**Table of densities for crystals that contain sulfur**

The following table gives calculated values for 20 crystals that contain sulfur: the densities, obtained with PBE in VASP 6.6.1. The mean atomic mass in the table is fixed by the formula of each crystal, so no calculation is needed for it.

```
crystal         structure  mean atomic mass (u)  density (g/cm³)
Li3S2               P-3m1                  17.0              1.8
MgS             rock salt                  28.2              2.6
LiS3           Cu3Au type                  25.8              2.7
BaLi2S2             P-3m1                  43.1              3.1
Ga2SeS3            P4/mmm                  52.4              3.1
ScSbS3               P4mm                  52.6              3.5
BeSn2S3            P6/mmm                  57.1              3.6
Rb3NbS3              P6mm                  63.6              3.8
BaS             CsCl type                  84.7              4.9
Sn4SeS3                Pm                  81.2              5.2
MgCd5S6             P-3m1                  64.9              5.3
Ge3S                Im-3m                  62.5              5.4
PtS2             P4_2/nnm                  86.4              6.1
TlRuS3   cubic perovskite                  80.3              6.4
TlAgS2             P4/mmm                  94.1              6.8
YAuS2              P4/mmm                  87.5              6.9
TlHg3S2              Pmm2                 145.0              7.0
Au2TeS3             P-3m1                 103.0              8.6
Bi3S                P-6m2                 164.8              9.7
IrS                P4/mmm                 112.1             13.1
```

Of the crystals in the table, IrS has the highest density (13.1 g/cm³) and Li3S2 has the lowest density (1.8 g/cm³). Crystals with a higher mean atomic mass tend to have a higher density as well, though not without exception. An exception can be seen in BaS and Ge3S. With a mean atomic mass of 84.7 u against 62.5 u, BaS has the higher mean atomic mass, and still its density is lower: 4.9 g/cm³ against 5.4 g/cm³ for Ge3S. Although the atoms of BaS are heavier, BaS is the less dense of the two, because its atoms take up more room: 28.9 Å³ per atom against 19.3 Å³ for Ge3S. The 3 crystals that contain lithium have a mean density of 2.5 g/cm³. For the others, the mean is 6.0 g/cm³.